## Calculated density and volume per atom for a set of crystals of space group P4/mmm

The following table reports calculated values of the density and volume per atom for 9 crystals of space group P4/mmm, obtained at the LDA level in VASP 6.6.1. Mean atomic masses are included for reference and follow from the formulas rather than from any calculation.

| crystal | mean atomic mass (u) | density (g/cm³) | volume per atom (Å³) |
|---|---|---|---|
| LuSc | 110.0 | 7.6 | 23.99 |
| TaN | 97.5 | 12.5 | 12.90 |
| CdPd | 109.4 | 11.3 | 16.06 |
| CaPb | 123.6 | 7.5 | 27.40 |
| NaSc | 34.0 | 2.2 | 25.58 |
| ZnPt | 130.2 | 15.8 | 13.67 |
| InSb | 118.3 | 7.2 | 27.38 |
| HgPt | 197.8 | 19.4 | 16.92 |
| CdPt | 153.7 | 15.9 | 16.09 |

Taken together, the entries show the volume per atom falling as the density grows in most cases, so that a higher density mostly goes with a smaller volume per atom. One departure from the trend concerns HgPt and TaN. Although the density of HgPt is higher, at 19.4 g/cm³ compared with 12.5 g/cm³, its volume per atom is larger, 16.92 Å³ against 12.90 Å³.

The atoms of HgPt occupy more room than those of TaN, yet HgPt is the denser crystal. The explanation lies in the mean atomic mass, which is 197.8 u for HgPt and only 97.5 u for TaN. Descending a group in the series ZnPt 13.67 Å³, CdPt 16.09 Å³, HgPt 16.92 Å³, with all other elements fixed, one finds the volume per atom increasing steadily. The largest volume per atom in the set belongs to CaPb (27.40 Å³), and the smallest to TaN (12.90 Å³).